## Computed band gaps of selected crystals that contain oxygen

The table lists the band gaps of 15 crystals that contain oxygen, calculated with SCAN in VASP. Structural relaxation was performed with r2SCAN before the property calculations. The mean atomic mass column is obtained from composition alone, not from the calculations.

| crystal | band gap (eV) | mean atomic mass (u) |
|---|---|---|
| CaCO3 (Ama2) | 5.18 | 20.02 |
| YPO4 (I4_1/amd) | 6.58 | 30.65 |
| CsScNb2O7 (P4/mmm) | 1.47 | 43.24 |
| NaAuO2 (C2/m) | 1.70 | 62.99 |
| SiGeO4 (C2) | 4.98 | 27.45 |
| PbO2 (Pa-3) | 0.00 | 79.73 |
| Ba2TiVO6 (P4/mmm) | 0.00 | 46.95 |
| NbWCO (Pmma) | 0.00 | 76.19 |
| WSiGeO6 (P2) | 1.18 | 42.28 |
| Sr2TaAlO6 (P4/mmm) | 1.36 | 47.92 |
| AlPO4 (I-4) | 6.40 | 20.33 |
| NaLi3Nb4O12 (C2) | 4.35 | 30.37 |
| SrRuO3 (cubic perovskite) | 0.00 | 47.34 |
| BaSrTiNbO6 (F-43m) | 0.00 | 46.17 |
| NaLaPb2O6 (P4/mmm) | 0.00 | 67.23 |

- For the subset of 3 crystals that contain strontium, the mean band gap is 0.45 eV. For the remaining crystals it is 2.65 eV.
- The data show a general trend of mean atomic mass falling with increasing band gap.
- NaAuO2 deviates from this trend: its band gap (1.70 eV) exceeds that of BaSrTiNbO6 (0.00 eV), yet its mean atomic mass (62.99 u) is higher than that of BaSrTiNbO6 (46.17 u).
- The tendency is also broken by YPO4 relative to CaCO3: band gap of 6.58 eV against 5.18 eV, but mean atomic mass of 30.65 u against 20.02 u, so the mean atomic mass of YPO4 is higher despite its larger band gap.